# Crystals of space group R3m: minimum direct gap, lattice parameter a and effective hole mass

Below are the minimum direct gap, lattice parameter a and effective hole mass of 11 crystals of space group R3m. None of these values is measured: each was calculated with PBEsol+D3(BJ), using SIESTA.

```json
[
  {"crystal": "Ga5As2P3", "minimum direct gap (eV)": 1.2, "a (Å)": 3.90, "hole mass (mₑ)": 0.16},
  {"crystal": "GaBSbP", "minimum direct gap (eV)": 1.4, "a (Å)": 3.75, "hole mass (mₑ)": 0.21},
  {"crystal": "InBSbP", "minimum direct gap (eV)": 0.9, "a (Å)": 3.88, "hole mass (mₑ)": 0.18},
  {"crystal": "AlBSbP", "minimum direct gap (eV)": 1.7, "a (Å)": 3.76, "hole mass (mₑ)": 0.26},
  {"crystal": "Al5SbAs4", "minimum direct gap (eV)": 0.9, "a (Å)": 4.07, "hole mass (mₑ)": 0.27},
  {"crystal": "Zn7Se3S4", "minimum direct gap (eV)": 1.7, "a (Å)": 3.83, "hole mass (mₑ)": 0.39},
  {"crystal": "Mg3BeHg3S7", "minimum direct gap (eV)": 0.7, "a (Å)": 3.95, "hole mass (mₑ)": 0.36},
  {"crystal": "Mg4CdTeS4", "minimum direct gap (eV)": 0.7, "a (Å)": 4.11, "hole mass (mₑ)": 0.33},
  {"crystal": "Zn5Se2S3", "minimum direct gap (eV)": 1.8, "a (Å)": 3.83, "hole mass (mₑ)": 0.36},
  {"crystal": "GaS", "minimum direct gap (eV)": 1.7, "a (Å)": 3.55, "hole mass (mₑ)": 0.34},
  {"crystal": "Mg3BeHg3Te7", "minimum direct gap (eV)": 0.6, "a (Å)": 4.46, "hole mass (mₑ)": 0.19}
]
```

At the top of the range for minimum direct gap is Zn5Se2S3, with 1.8 eV. At the bottom is Mg3BeHg3Te7, with 0.6 eV. The minimum direct gap and the lattice parameter a broadly move in opposite directions. A crystal with a larger minimum direct gap will usually have a smaller lattice parameter a, though not always. Zn5Se2S3 and GaBSbP go against this tendency. The minimum direct gap is larger for Zn5Se2S3 (1.8 eV) than for GaBSbP (1.4 eV), whereas the lattice parameter a of Zn5Se2S3, 3.83 Å, is larger than that of GaBSbP, 3.75 Å. The mean minimum direct gap is 0.7 eV among the 3 crystals that contain magnesium and 1.4 eV among the remainder. The series AlBSbP 1.7 eV, GaBSbP 1.4 eV, InBSbP 0.9 eV differs in one element only, taken successively down its group. Along it, the minimum direct gap falls each time.